### Computed energy above the bulk, effective hole mass and minimum direct gap for single layers

The table below lists the energy above the bulk, effective hole mass and minimum direct gap of 16 single layers, all calculated with r2SCAN+D3(BJ) in the unnamed plane-wave code.

\begin{tabular}{lrrr}
\hline
crystal & energy above the bulk (J/m²) & hole mass (mₑ) & minimum direct gap (eV) \\
\hline
Cu2SO4 & 0.59 & 2.1 & 2.7 \\
CdMoTeO6 & 0.56 & 3.6 & 3.7 \\
WMoSe3S & 0.45 & 0.5 & 1.6 \\
Hg3AsSe3SI & 0.36 & 0.5 & 2.2 \\
TiGeTe6 & 0.36 & 0.1 & 0.6 \\
MgMn2O8 & 0.32 & 2.1 & 2.1 \\
ThTe3 & 0.30 & 0.5 & 1.2 \\
Sn4Se5S3 & 0.29 & 0.4 & 1.2 \\
Sn3Se5S & 0.29 & 0.4 & 1.1 \\
ZrHf2Te2S4 & 0.29 & 0.2 & 1.4 \\
GeBiTe3 & 0.28 & 0.7 & 1.7 \\
ZnGa2S4 & 0.27 & 0.6 & 1.9 \\
GaInS2 & 0.27 & 3.5 & 2.5 \\
Ga2TeSe & 0.26 & 0.2 & 1.7 \\
InTe & 0.23 & 3.2 & 2.0 \\
Ga2SnI6 & 0.17 & 1.8 & 2.8 \\
\hline
\end{tabular}

As far as this table goes, the effective hole mass and the energy above the bulk seem to be unrelated. A mean energy above the bulk of 0.49 J/m² for the 3 crystals that contain oxygen compares with 0.29 J/m² for all the others.